**A table of Young's modulus and longitudinal speed of sound for crystals that contain calcium**

For 17 crystals that contain calcium, the following table gives the Young's modulus and longitudinal speed of sound as calculated with PBE in VASP 6.6.1.

```
crystal                    Young's modulus (GPa)  longitudinal speed of sound (km/s)
CaZrSO2 (P4/mmm)                             156                                 7.3
BaCaRu2O6 (Fm-3m)                            200                                 6.5
CaMgHN (I4_1md)                              129                                 7.6
Ca2ZnCdSe4 (P4/mmm)                           72                                 4.3
CaMg7Si4 (P-43m)                              92                                 7.2
CaMoO3 (cubic perovskite)                    170                                 7.4
Ca2TaAlO6 (P4/mmm)                           258                                 7.6
CaHfO3 (cubic perovskite)                    237                                 6.7
Ca6AsPCl6 (P4/mmm)                            64                                 5.5
Ca2ScTaO6 (Pmm2)                             126                                 5.9
Ca6BiSbN2 (Fm-3m)                            112                                 5.3
Ba3CaH8 (Pm-3m)                               49                                 4.1
Cs3Rb2Ca2As3 (Imm2)                           25                                 2.9
Cs2Ca2BrCl5 (I4/mmm)                          33                                 3.7
Ca2ZrPbO6 (P4/mmm)                           169                                 6.5
K5SrCaP3 (I-4m2)                              32                                 4.3
Ca2ZnCdS4 (P4/mmm)                            90                                 5.4
```

The Young's modulus ranges from 25 GPa for Cs3Rb2Ca2As3 up to 258 GPa for Ca2TaAlO6. If you sort the crystals by longitudinal speed of sound, the Young's modulus generally climbs along with it, if not at every single step. CaMgHN goes against this: its longitudinal speed of sound is higher than that of CaHfO3 (7.6 km/s against 6.7 km/s), yet its Young's modulus is lower (129 GPa against 237 GPa). CaZrSO2 and BaCaRu2O6 also go against the trend: CaZrSO2 has the higher longitudinal speed of sound (7.3 km/s against 6.5 km/s), yet its Young's modulus of 156 GPa is lower than the 200 GPa of BaCaRu2O6. The 7 crystals that contain oxygen have a mean Young's modulus of 188 GPa. The others average 70 GPa.

A calculation of this kind cannot tell us whether a crystal can be made, and some of the crystals listed here exist only on paper.